I ran LDA calculations in Quantum ESPRESSO for 9 crystals of three elements, and the table collects the resulting density and volume per atom.

| crystal | density (g/cm³) | volume per atom (Å³) |
|---|---|---|
| CrWB2 (Amm2) | 11.7 | 9.103 |
| HfGeTe (P4/nmm) | 10.4 | 20.244 |
| YPd3B (Pm-3m) | 9.2 | 15.070 |
| LaPbTe2 (P4/mmm) | 7.7 | 32.588 |
| La2ScNb (Pmm2) | 7.0 | 24.708 |
| CoNiSi (half-Heusler) | 6.7 | 11.976 |
| RbNbO3 (Amm2) | 5.8 | 12.922 |
| Ga3AsP2 (I-4m2) | 4.7 | 20.341 |
| RbMnF3 (cubic perovskite) | 4.7 | 14.000 |

The largest volume per atom in the table belongs to LaPbTe2 (32.588 Å³), and the smallest to CrWB2 (9.103 Å³). For these crystals, knowing the volume per atom does not help much in guessing the density. For reference, the density follows from two numbers: the mean atomic mass in u and the volume per atom in Å³. Divide the first by the second and multiply by 1.6605, and you have the density in g/cm³. HfGeTe and Ga3AsP2 almost match in volume per atom (20.244 Å³, 20.341 Å³), and still the density separates them clearly (10.4 g/cm³, 4.7 g/cm³).